### Calculated elastic constant C12, transverse speed of sound and elastic constant C11 of crystals of space group Fm-3m

Below are calculated values for 12 crystals of space group Fm-3m. The table gives the elastic constant C12, transverse speed of sound and elastic constant C11, computed with PET-OMat-S in UPET.

| crystal | C12 (GPa) | transverse speed of sound (km/s) | C11 (GPa) |
|---|---|---|---|
| Na6MnCl8 | 12 | 2.4 | 40.1 |
| K2ReBr6 | 9 | 1.1 | 15.9 |
| RbKCu2F6 | 52 | 2.7 | 108.5 |
| SrCaRu2O6 | 110 | 3.1 | 242.6 |
| BaLaNi2S6 | 60 | 1.9 | 128.7 |
| K2ReCl6 | 9 | 1.3 | 17.1 |
| Rb2WI6 | 7 | 1.0 | 11.9 |
| Na2NiF6 | 23 | 2.0 | 42.8 |
| Rh7W | 192 | 3.3 | 390.1 |
| AgPt7 | 201 | 1.7 | 268.6 |
| K2ReI6 | 9 | 0.9 | 13.4 |
| Cu7Au | 127 | 2.0 | 173.4 |

- The elastic constant C11 and the elastic constant C12 tend to rise together. A higher elastic constant C11 usually comes with a higher elastic constant C12.
- An exception to the trend: SrCaRu2O6 has a higher elastic constant C11 than Cu7Au (242.6 GPa against 173.4 GPa), but a lower elastic constant C12 (110 GPa against 127 GPa).
- Of the crystals in the table, 3 contain rhenium. They average 9 GPa in elastic constant C12. The remaining crystals average 87 GPa.